**A comparison of mean nearest-neighbour distance and density across crystals of the CsCl type**

Using SCAN+rVV10 in VASP, I worked out the mean nearest-neighbour distance and density for 6 crystals of the CsCl type, and these calculated values make up the table below. It should be said that the mean atomic mass is taken from the formula and is not an output of the calculations.

```
crystal  mean nearest-neighbour distance (Å)  density (g/cm³)  mean atomic mass (u)
MgO                                    2.259              3.8                  20.2
GeSe                                   2.972              6.2                  75.8
SnSe                                   3.166              6.7                  98.8
NiO                                    2.233              7.2                  37.3
ZnO                                    2.280              7.4                  40.7
PbSe                                   3.239              9.1                 143.1
```

On the whole, crystals with a higher mean atomic mass also have a larger mean nearest-neighbour distance, although the pattern is not perfect. One exception concerns NiO and MgO. The mean atomic mass is higher for NiO (37.3 u) than for MgO (20.2 u), while the mean nearest-neighbour distance of NiO, at 2.233 Å, is smaller than that of MgO, at 2.259 Å. The mean nearest-neighbour distance increases steadily along the series GeSe 2.972 Å, SnSe 3.166 Å, PbSe 3.239 Å, in which a single element is swapped for the one below it in the periodic table. Looking at the mean nearest-neighbour distance, the two ends of the range are PbSe at 3.239 Å and NiO at 2.233 Å.